In this table you will find 11 films that contain cadmium. I computed their ionisation energy, band gap and electron affinity with r2SCAN, running VASP. For the structures I relied on a prior relaxation with PBE, a separate method from the one behind these numbers.

| crystal | crystal structure | film | ionisation energy (eV) | band gap (eV) | electron affinity (eV) |
|---|---|---|---|---|---|
| Mg5CdO6(100) | C2/m | 13.9 Å | 4.578 | 1.56 | 3.02 |
| CdPdO2(110) | Pmna | 5.3 Å | 5.283 | 0.95 | 4.33 |
| CdTe(110) | – | 12 Å, Te at the surface | 5.551 | 1.65 | 3.91 |
| ZnCdTe2(11-20) | R3m | 9.0 Å | 5.566 | 1.94 | 3.62 |
| Cd5Te3S2(110) | – | 12 Å, S at the surface | 5.647 | 1.19 | 4.46 |
| SrCdGeTe4(100) | – | 13 Å, Te at the surface | 5.675 | 0.85 | 4.83 |
| Cd5Te3Se2(110) | – | 12 Å, Se at the surface | 5.677 | 1.37 | 4.31 |
| MgCd2Te3(11-20) | P3m1 | 9.3 Å | 5.760 | 2.15 | 3.61 |
| CdSe(10-10) | wurtzite | 3.8 Å | 5.864 | 2.09 | 3.78 |
| Cd2HgSeS2(11-20) | P3m1 | 4.3 Å | 6.012 | 2.04 | 3.98 |
| CdS(11-20) | wurtzite | 10.5 Å | 6.337 | 2.11 | 4.23 |

As a rough rule, the larger the band gap, the smaller the electron affinity, with some exceptions. Not every pair fits. For CdS(11-20) and Mg5CdO6(100) the band gap is 2.11 eV and 1.56 eV, the electron affinity 4.23 eV and 3.02 eV, so CdS(11-20) has the larger electron affinity in spite of its larger band gap. The electron affinity ranges from 3.02 eV for Mg5CdO6(100) up to 4.83 eV for SrCdGeTe4(100).